### Crystals of four elements: minimum direct gap and effective electron mass

Below are LDA values of minimum direct gap and effective electron mass for 9 crystals of four elements, obtained with GPAW 26.7.0. Structures were relaxed beforehand with PBE.

```
crystal            minimum direct gap (eV)  electron mass (mₑ)
CsRbLi4Cl6 (C2/m)                     4.77               0.420
ZnIn4CdO8 (F-43m)                     0.90               0.151
ZnPbTeSe (P3m1)                       1.36               0.315
MgMoPb2O6 (I4/m)                      1.92               0.974
K2CdSiSe4 (I-4)                       1.76               0.254
SrAl2SnO6 (P-3m1)                     1.13               0.362
AlGa2InP4 (Pm)                        1.10               0.156
Cd2PbSe2S (I-4m2)                     0.88               0.242
Li2AlGaO4 (C2/m)                      4.65               0.463
```

CsRbLi4Cl6 has the largest minimum direct gap (4.77 eV), Cd2PbSe2S the smallest (0.88 eV). A larger minimum direct gap tends to go with a larger effective electron mass. Counter to this, the effective electron mass of CsRbLi4Cl6 (0.420 mₑ) is smaller than that of MgMoPb2O6 (0.974 mₑ), although CsRbLi4Cl6 has the larger minimum direct gap (4.77 eV against 1.92 eV).